### Crystals that contain nitrogen: density and elastic constant C12

We take 8 crystals that contain nitrogen and compare their density and elastic constant C12, calculated with r2SCAN using the unnamed code.

| crystal | density (g/cm³) | C12 (GPa) |
|---|---|---|
| NbN (I4_1md) | 8.17 | 151 |
| TiMoN (R3m) | 7.20 | 129 |
| Zr2TiNbN4 (P-6m2) | 7.13 | 163 |
| YGa3N4 (Pm-3m) | 6.62 | 138 |
| GaIn5SbN5 (P3m1) | 6.57 | 76 |
| B2PN (P-4m2) | 3.17 | 36 |
| MgSiN2 (P3m1) | 3.09 | 112 |
| Al4PN3 (P-43m) | 2.98 | 122 |

On the whole, the crystals with a higher density are also the ones with a higher elastic constant C12. Compare GaIn5SbN5 and Al4PN3. The density of GaIn5SbN5 is higher (6.57 g/cm³ against 2.98 g/cm³), but its elastic constant C12 is lower (76 GPa against 122 GPa).